The table lists the outward shift of the neighbours, maximum shift of a host atom and defect formation energy of 9 nitrogen vacancies in crystals that contain nitrogen. I calculated all values with SevenNet-0 in SevenNet 0.13.0.

```
crystal     crystal structure                                                                               defect  mean outward shift of neighbours (Å)  max. shift of a host atom (Å)  defect formation energy (eV)
GaAl3N4                    Cm  N vacancy (site 1 of 4), −2.25% biaxial strain in the (001) plane, cell of 31 atoms                                 -0.03                          0.068                         6.208
Sc5N4                    R-3m                                            N vacancy (site 1 of 2), cell of 35 atoms                                  0.07                          0.103                         4.195
Hf2AlN               P6_3/mmc                                                          N vacancy, cell of 31 atoms                                  0.06                          0.091                         4.045
Hf5CN4                   R-3m                                            N vacancy (site 1 of 2), cell of 29 atoms                                  0.02                          0.070                         3.516
Zr2HfN3                    Cm                                            N vacancy (site 6 of 6), cell of 35 atoms                                  0.00                          0.092                         3.230
Sc3AlN4                  Cmmm                                  N vacancy (next to 1 Al and 5 Sc), cell of 31 atoms                                  0.12                          0.255                         3.144
Sc3AlIn3N7                 Cm                            N vacancy (next to 2 Al, 3 In and 1 Sc), cell of 27 atoms                                  0.03                          0.467                         2.059
WMoN2                P6_3/mmc                                                          N vacancy, cell of 31 atoms                                 -0.04                          0.104                         1.165
ZnGeAsN                  P3m1                                                          N vacancy, cell of 35 atoms                                 -0.48                          0.521                        -0.094
```

At the top of the maximum shift of a host atom range is the N vacancy in ZnGeAsN with 0.521 Å, and at the bottom is the N vacancy in GaAl3N4 with 0.068 Å. Where the maximum shift of a host atom is larger, the defect formation energy is mostly lower. The N vacancy in Sc5N4 does not follow this: its maximum shift of a host atom is larger than that of the N vacancy in Hf5CN4 (0.103 Å against 0.070 Å), yet its defect formation energy is higher (4.195 eV against 3.516 eV). The 3 crystals that contain hafnium have a mean maximum shift of a host atom of 0.084 Å, the others a mean of 0.253 Å. For the N vacancy in Sc5N4 the defect formation energy is 4.195 eV and for the N vacancy in WMoN2 it is 1.165 eV, a clear difference, even though their maximum shift of a host atom values, 0.103 Å and 0.104 Å, are nearly the same.